### Crystals that contain gallium and their density, minimum direct gap and mean nearest-neighbour distance

The calculations used PBE in Quantum ESPRESSO and cover 8 crystals that contain gallium. For each, the table gives the density, minimum direct gap and mean nearest-neighbour distance.

| crystal | structure | density (g/cm³) | minimum direct gap (eV) | mean nearest-neighbour distance (Å) |
|---|---|---|---|---|
| Sc7GaN8 | R-3m | 4.58 | 1.12 | 2.237 |
| Ga3PO7 | R3m | 4.62 | 3.14 | 1.733 |
| AlGaInN3 | Imm2 | 6.67 | 1.13 | 2.088 |
| GaSbN2 | P3m1 | 5.39 | 0.68 | 2.036 |
| GaBO3 | R-3c | 4.79 | 3.82 | 1.512 |
| LaGaO3 | cubic perovskite | 7.13 | 3.63 | 2.117 |
| GaAlN2 | Pca2_1 | 4.62 | 2.86 | 1.916 |
| GaInHgTe4 | I-4 | 5.94 | 0.58 | 2.733 |

In most cases, the crystals with the larger minimum direct gap have the smaller mean nearest-neighbour distance. A departure from this pattern appears for LaGaO3 and GaSbN2. The minimum direct gap is larger for LaGaO3 (3.63 eV) than for GaSbN2 (0.68 eV), yet the mean nearest-neighbour distance is larger for LaGaO3 (2.117 Å) than for GaSbN2 (2.036 Å). Across the table, the minimum direct gap spans from 0.58 eV for GaInHgTe4 up to 3.82 eV for GaBO3. Averaged over the 3 crystals that contain oxygen, the minimum direct gap is 3.53 eV, against 1.27 eV for the rest. PBE tends to give slightly too large volumes. This makes the calculated densities slightly too low.